The table below gives the calculated band gap and volume per atom of 16 crystals that contain boron, obtained with r2SCAN in the unnamed code. The mean atomic mass column is derived from the formula and is not a result of the runs.

```
crystal,band gap (eV),volume per atom (Å³),mean atomic mass (u)
CaB6 (Pm-3m),0.1,10.1,15
B6As (R-3m),2.9,9.2,20
B4AsN3 (P-43m),1.0,7.7,20
B4AsN3 (I-42m),2.2,7.6,20
Si3B (Cu3Au type),0.0,11.7,24
TiB (zinc blende),0.0,15.2,29
B3As2N (I-4m2),0.4,10.9,33
B4As3N (Pmm2),0.3,11.6,35
B4As3N (I-42m),1.5,11.4,35
Fe2B (I4/mcm),0.0,9.1,41
GaB3As4 (P-43m),0.7,15.8,50
GaB2As3 (I-4m2),0.8,16.4,53
B2SbAs (P-4m2),0.9,15.8,55
InB3As4 (I-42m),0.8,16.8,56
Ga3BAs4 (Cm),0.7,20.3,65
Ga3BAs4 (Pmm2),0.8,20.2,65
```

On the whole, the mean atomic mass is higher where the volume per atom is larger. Not every pair fits. Si3B has a volume per atom of 11.7 Å³ and Fe2B one of 9.1 Å³, yet the mean atomic mass of Si3B (24 u) is lower than that of Fe2B (41 u). The mean volume per atom is 18.2 Å³ for the 4 crystals that contain gallium and 11.4 Å³ for the others. Of these crystals, Ga3BAs4 (Cm) has the largest volume per atom, at 20.3 Å³, whilst B4AsN3 (I-42m) has the smallest volume per atom, at 7.6 Å³. B6As and Fe2B are close in volume per atom, 9.2 Å³ against 9.1 Å³, but not in mean atomic mass, 20 u against 41 u.